Calculated elastic constant C12 and Debye temperature of crystals of space group P3m1

For each of 13 crystals of space group P3m1, the table lists the elastic constant C12 and Debye temperature. These are computed values, obtained with PBE as implemented in GPAW.

<table>
<tr><th>crystal</th><th>C12 (GPa)</th><th>elastic Debye temperature (K)</th></tr>
<tr><td>ScInN2</td><td>111.7</td><td>414.5</td></tr>
<tr><td>AlBAs2</td><td>40.2</td><td>462.1</td></tr>
<tr><td>Mg3ZnO4</td><td>100.8</td><td>532.1</td></tr>
<tr><td>SnPb2SeS2</td><td>28.1</td><td>170.1</td></tr>
<tr><td>Hg3TeSeS</td><td>31.2</td><td>141.6</td></tr>
<tr><td>Cd2HgTe3</td><td>28.6</td><td>139.7</td></tr>
<tr><td>Zn3TeSeS</td><td>35.7</td><td>265.9</td></tr>
<tr><td>YAlN2</td><td>85.0</td><td>440.2</td></tr>
<tr><td>LaYO3</td><td>131.0</td><td>303.8</td></tr>
<tr><td>Li3LaBiP</td><td>18.6</td><td>282.1</td></tr>
<tr><td>Cd3TeSeS</td><td>33.5</td><td>178.4</td></tr>
<tr><td>AlGa2As3</td><td>38.4</td><td>340.0</td></tr>
<tr><td>Al2GaSb2As</td><td>31.5</td><td>293.9</td></tr>
</table>

No crystal in the table exceeds the elastic constant C12 of LaYO3, which is 131.0 GPa, and none falls below that of Li3LaBiP, which is 18.6 GPa. There is a tendency for the Debye temperature to be higher when the elastic constant C12 is higher.

One exception is LaYO3. Its elastic constant C12 is higher than that of AlBAs2 (131.0 GPa against 40.2 GPa), and still its Debye temperature, at 303.8 K, is lower than that of AlBAs2, at 462.1 K. Hg3TeSeS and Li3LaBiP form a further exception. Of the two, Hg3TeSeS has the higher elastic constant C12, 31.2 GPa versus 18.6 GPa for Li3LaBiP. Its Debye temperature, however, is lower: 141.6 K for Hg3TeSeS and 282.1 K for Li3LaBiP. Along Zn3TeSeS 35.7 GPa, Cd3TeSeS 33.5 GPa, Hg3TeSeS 31.2 GPa, where only one element moves down its group, the elastic constant C12 falls step by step. The mean elastic constant C12 is 32.1 GPa for the 4 crystals that contain selenium and 65.1 GPa for all others.